### Calculated values of maximum zone-centre phonon frequency without LO shift, minimum optical phonon frequency and mean nearest-neighbour distance across crystals of two elements

For 9 crystals of two elements, the table reports the maximum zone-centre phonon frequency without LO shift, minimum optical phonon frequency and mean nearest-neighbour distance. All entries come from PET-MAD-S 1.6 calculations that we run in UPET 0.3.1.

```
crystal	structure	max. phonon at Γ, no LO shift (cm⁻¹)	min. optical phonon at Γ (cm⁻¹)	mean nearest-neighbour distance (Å)
VSi2	I4/mmm	423.37	341.45	2.541
HfAl2	P6/mmm	391.03	149.36	2.713
PtS	P4_2/mmc	475.15	107.68	2.321
Cu2Pt	P-3m1	240.63	82.37	2.558
GaSn	NiAs type	158.52	81.50	2.913
HfS2	P2_1/c	413.50	62.98	2.528
InAu5	R32	124.88	39.14	2.943
CdSb4	P2_1/c	171.45	25.17	2.858
In2Se3	C2/m	228.24	-50.42	2.619
```

The mean nearest-neighbour distance ranges from 2.321 Å for PtS to 2.943 Å for InAu5. A higher maximum zone-centre phonon frequency without LO shift mostly goes with a smaller mean nearest-neighbour distance in this set. The trend does not hold for VSi2 and HfS2. Although the maximum zone-centre phonon frequency without LO shift of VSi2 is higher (423.37 cm⁻¹ against 413.50 cm⁻¹), its mean nearest-neighbour distance is larger (2.541 Å against 2.528 Å).

Where the table gives a negative phonon frequency, the frequency is imaginary, and the structure is not stable in this form.